For 13 crystals of space group Pm that contain nitrogen, the band gaps were calculated with HSE06@PBE, using GPAW, and are listed in the table. These calculations start from structures that had already been relaxed with PBE. The mean atomic mass is not a result of the calculations. It follows directly from the formula.

| crystal | band gap (eV) | mean atomic mass (u) |
|---|---|---|
| GaAl3N4 | 4.7 | 25.84 |
| Al2GaN3 | 4.3 | 27.62 |
| Ge2SiN4 | 4.2 | 32.77 |
| ZnAl6SnN8 | 3.6 | 28.63 |
| Al5InN6 | 3.4 | 27.81 |
| ZrHf2N4 | 3.4 | 72.03 |
| ZrSi3GeSnN8 | 3.1 | 34.21 |
| SiGe3Sn2N8 | 2.6 | 42.53 |
| Ga2InBN4 | 2.3 | 40.14 |
| Si3GeSnPbN8 | 2.3 | 42.49 |
| Si3GePb2N8 | 1.7 | 48.81 |
| Ga2BAsN4 | 1.3 | 35.15 |
| AlIn2AsN4 | 1.0 | 48.45 |

Among these crystals, GaAl3N4 has the largest band gap (4.7 eV) and AlIn2AsN4 the smallest (1.0 eV). On the whole, the mean atomic mass and the band gap move in opposite directions: a higher mean atomic mass mostly goes with a smaller band gap. One exception is ZrHf2N4. Its mean atomic mass of 72.03 u is higher than the 35.15 u of Ga2BAsN4, but its band gap, 3.4 eV, is larger than that of Ga2BAsN4, 1.3 eV. Whether every crystal here can be made is beyond what these calculations show. Some of them exist only on paper.